The table lists the formation energy, mean nearest-neighbour distance and band gap of 8 crystals of space group R-3 that contain selenium. All values were calculated with r2SCAN in the unnamed code.

```json
[
  {"crystal": "MgHfSe3", "formation energy (eV/atom)": -1.4614, "mean nearest-neighbour distance (Å)": 2.6519, "band gap (eV)": 1.6},
  {"crystal": "GaInSe3", "formation energy (eV/atom)": -0.5586, "mean nearest-neighbour distance (Å)": 2.5888, "band gap (eV)": 0.0},
  {"crystal": "MgGeSe3", "formation energy (eV/atom)": -0.5888, "mean nearest-neighbour distance (Å)": 2.5738, "band gap (eV)": 0.2},
  {"crystal": "MgTiSe3", "formation energy (eV/atom)": -1.2833, "mean nearest-neighbour distance (Å)": 2.5680, "band gap (eV)": 0.6},
  {"crystal": "MgSiSe3", "formation energy (eV/atom)": -0.7085, "mean nearest-neighbour distance (Å)": 2.5021, "band gap (eV)": 1.1},
  {"crystal": "Pd3PtSe8", "formation energy (eV/atom)": -0.2663, "mean nearest-neighbour distance (Å)": 2.4763, "band gap (eV)": 0.0},
  {"crystal": "ZnGeSe3", "formation energy (eV/atom)": -0.3208, "mean nearest-neighbour distance (Å)": 2.4150, "band gap (eV)": 0.2},
  {"crystal": "TeSeO6", "formation energy (eV/atom)": -0.5539, "mean nearest-neighbour distance (Å)": 1.8128, "band gap (eV)": 1.6}
]
```

The mean nearest-neighbour distance ranges from 1.8128 Å for TeSeO6 to 2.6519 Å for MgHfSe3. Crystals with a higher formation energy tend to have a smaller mean nearest-neighbour distance. One exception concerns GaInSe3 and MgTiSe3. Of the two, GaInSe3 has the higher formation energy, at −0.5586 eV/atom compared with −1.2833 eV/atom. Its mean nearest-neighbour distance of 2.5888 Å is nevertheless larger than the 2.5680 Å found for MgTiSe3. With −0.5586 eV/atom and −0.5539 eV/atom, the formation energies of GaInSe3 and TeSeO6 are close. Their mean nearest-neighbour distances of 2.5888 Å and 1.8128 Å are not.